# Computed volume per atom and formation energy of crystals of four elements

We compute the volume per atom and formation energy of 7 crystals of four elements with PBE, using SIESTA, and collect the results in the table.

| crystal | structure | volume per atom (Å³) | formation energy (eV/atom) |
|---|---|---|---|
| BaSrHf2O6 | I-42m | 14.5 | -3.469 |
| HfNbPb2O6 | P4/mmm | 14.1 | -2.298 |
| Na2WSnO6 | R-3 | 12.3 | -1.907 |
| Ba2AgIO6 | Fm-3m | 15.9 | -1.388 |
| ZnCdHgS3 | P3m1 | 24.6 | -0.586 |
| Zn2Hg2Te3S | Pmm2 | 29.6 | -0.357 |
| Ni4CuAgBi2 | Pm | 16.5 | 0.237 |

Where the volume per atom is larger, the formation energy is usually higher too. One exception involves BaSrHf2O6 and Na2WSnO6. The volume per atom of BaSrHf2O6 is larger (14.5 Å³ against 12.3 Å³), but its formation energy is lower (-3.469 eV/atom against -1.907 eV/atom). The table places Ni4CuAgBi2 at the top in formation energy, with 0.237 eV/atom, and BaSrHf2O6 at the bottom, with -3.469 eV/atom. Averaged over the 4 crystals that contain oxygen, the formation energy comes to -2.265 eV/atom, against -0.235 eV/atom for the rest.